**Table of distance to the site's neighbours and change in volume per atom for point defects in crystals that contain carbon**

This table collects calculated distance to the site's neighbours and change in volume per atom for 8 point defects in crystals that contain carbon. All values come from PBEsol calculations carried out in VASP.

```
crystal      crystal structure                                           defect  mean distance to neighbours (Å)  change in volume (%)
Ti2CN                     Pmm2                                          12.5% O                           2.1899                −0.618
Na2PdC2                  P-3m1                       As-doped, cell of 30 atoms                           1.6998                 5.107
Zr5Al2C3                  R-3m                                           25% Sn                           3.2010                 0.707
SiC                     P6_3mc                                         16.7% As                           2.8905                18.030
LuNi2B2C                I4/mmm                                           10% Cu                           2.1290                 0.608
Ti3Nb3Al2C4              P-3m1                                           25% In                           3.0509                 1.317
GeC                     P6_3mc  6.25% N, −2% biaxial strain in the (0001) plane                           1.9952                 0.142
TiWCN                     P3m1                                           25% Zr                           2.2608                 2.862
```

No crystal in the table exceeds the change in volume per atom of SiC with 16.7% As, which is 18.030 %, and none falls below that of Ti2CN with 12.5% O, which is −0.618 %. The values give no sign of a systematic link between the distance to the site's neighbours and the change in volume per atom.